Table of transverse speed of sound, maximum zone-centre phonon frequency without LO shift and estimated Vickers hardness for crystals that contain phosphorus

For 14 crystals that contain phosphorus I calculated the transverse speed of sound, maximum zone-centre phonon frequency without LO shift and estimated Vickers hardness with PBEsol, using SIESTA 5.4.2. The results are in the table below.

```
crystal      structure  transverse speed of sound (km/s)  max. phonon at Γ, no LO shift (cm⁻¹)  estimated Vickers hardness (GPa)
GaInSbP           Pmm2                             2.396                                 302.8                              4.44
AlGaSbP           Pmm2                             2.958                                 401.0                              5.54
In4Sb3P          P-43m                             2.024                                 277.6                              3.38
GaBP2            P-4m2                             4.703                                 683.3                             12.56
Al3AsP2           P3m1                             3.932                                 438.7                              6.53
AlP           wurtzite                             4.342                                 439.6                              6.60
Al2AsP             R3m                             3.737                                 421.9                              6.37
InBP2            P-4m2                             3.591                                 643.6                              8.52
In2SbP            P3m1                             2.099                                 295.0                              3.48
In2AsP           P-4m2                             2.350                                 301.6                              4.27
GaP        zinc blende                             3.605                                 360.0                              8.02
AlGa2SbP2         P3m1                             3.035                                 402.1                              5.81
GaInP2            P3m1                             2.936                                 352.5                              5.76
In3AsP2          I-4m2                             2.445                                 317.3                              4.49
```

Maximum zone-centre phonon frequency without LO shift ranges from 277.6 cm⁻¹ for In4Sb3P up to 683.3 cm⁻¹ for GaBP2. Sorting by maximum zone-centre phonon frequency without LO shift puts the crystals roughly, but not exactly, in order of rising transverse speed of sound. One case against the trend: for InBP2 the maximum zone-centre phonon frequency without LO shift is 643.6 cm⁻¹ and the transverse speed of sound is 3.591 km/s, for Al3AsP2 the maximum zone-centre phonon frequency without LO shift is 438.7 cm⁻¹ and the transverse speed of sound is 3.932 km/s. The higher maximum zone-centre phonon frequency without LO shift here comes with the lower transverse speed of sound.